# Change in volume per atom, density of states near the Fermi level and substitution energy of point defects in crystals that contain strontium

Listed here are 10 point defects in crystals that contain strontium together with their change in volume per atom, density of states near the Fermi level and substitution energy, each obtained from an r2SCAN calculation in VASP 6.6.1.

<table>
<tr><th>crystal</th><th>crystal structure</th><th>defect</th><th>change in volume (%)</th><th>DOS within 0.4 eV of the Fermi level (states/eV per atom)</th><th>substitution energy (eV)</th></tr>
<tr><td>SrPt2</td><td>cubic Laves</td><td>Ta-doped, cell of 24 atoms</td><td>−0.93</td><td>0.550</td><td>3.5</td></tr>
<tr><td>Sr5Mg</td><td>R32</td><td>Hf-doped, cell of 24 atoms</td><td>−4.16</td><td>1.258</td><td>2.7</td></tr>
<tr><td>Sr3AlO</td><td>Pm-3m</td><td>Cl-doped, cell of 40 atoms</td><td>3.77</td><td>0.608</td><td>2.4</td></tr>
<tr><td>SrCd</td><td>CsCl type</td><td>K-doped, cell of 32 atoms</td><td>0.67</td><td>0.721</td><td>1.0</td></tr>
<tr><td>SrPd5</td><td>P6/mmm</td><td>Zr-doped, cell of 36 atoms</td><td>−1.11</td><td>0.790</td><td>0.4</td></tr>
<tr><td>SrGa2</td><td>P6/mmm</td><td>Ba-doped, cell of 24 atoms</td><td>1.70</td><td>0.384</td><td>0.1</td></tr>
<tr><td>SrAl4</td><td>I4/mmm</td><td>Ba-doped, cell of 25 atoms</td><td>1.25</td><td>0.253</td><td>−0.1</td></tr>
<tr><td>SrAuSi3</td><td>I4mm</td><td>Al-doped, cell of 25 atoms</td><td>0.93</td><td>0.263</td><td>−0.1</td></tr>
<tr><td>Sr2TiTaO6</td><td>P4/mmm</td><td>Hf-doped, cell of 40 atoms</td><td>1.67</td><td>0.204</td><td>−0.6</td></tr>
<tr><td>SrPd2As2</td><td>I4/mmm</td><td>La-doped, cell of 25 atoms</td><td>−0.32</td><td>0.395</td><td>−0.7</td></tr>
</table>

Of all entries, Hf-doped Sr2TiTaO6 has the lowest density of states near the Fermi level at 0.204 states/eV per atom, and Hf-doped Sr5Mg the highest at 1.258 states/eV per atom. Where the substitution energy is higher, the density of states near the Fermi level is mostly higher as well. Ta-doped SrPt2 goes against this trend. Its substitution energy is higher than that of Zr-doped SrPd5, 3.5 eV against 0.4 eV. Yet its density of states near the Fermi level is lower, 0.550 states/eV per atom against 0.790 states/eV per atom. Likewise, Ba-doped SrAl4 has a higher substitution energy than La-doped SrPd2As2 (−0.1 eV and −0.7 eV), and yet the density of states near the Fermi level of Ba-doped SrAl4, 0.253 states/eV per atom, is lower than that of La-doped SrPd2As2, 0.395 states/eV per atom. These are neutral defects, and the energies assume that atoms are exchanged with the pure elements.